Here are the mean nearest-neighbour distance, energy above the bulk and band gap of 8 single layers, as obtained from PBE+D3(BJ) calculations with the unnamed plane-wave code.

\begin{tabular}{lrrr}
\hline
crystal & mean nearest-neighbour distance (Å) & energy above the bulk (J/m²) & band gap (eV) \\
\hline
AlGaTe2 & 2.58 & 0.3 & 1.88 \\
MoPI & 2.55 & 1.2 & 0.00 \\
TaRhTe4 & 2.69 & 0.6 & 0.00 \\
CaCdBr4 & 2.83 & 0.2 & 3.40 \\
ZnIn2S4 & 2.43 & 0.6 & 0.00 \\
SrHfTe6 & 3.07 & 0.5 & 0.00 \\
ZrHf2Se6 & 2.68 & 0.4 & 0.45 \\
Zr3TiSe8 & 2.56 & 0.4 & 0.35 \\
\hline
\end{tabular}

The energy above the bulk and the band gap tend to move in opposite directions in this table. Of all entries, MoPI has the highest energy above the bulk (1.2 J/m²), while the energy above the bulk of CaCdBr4 is lowest (0.2 J/m²).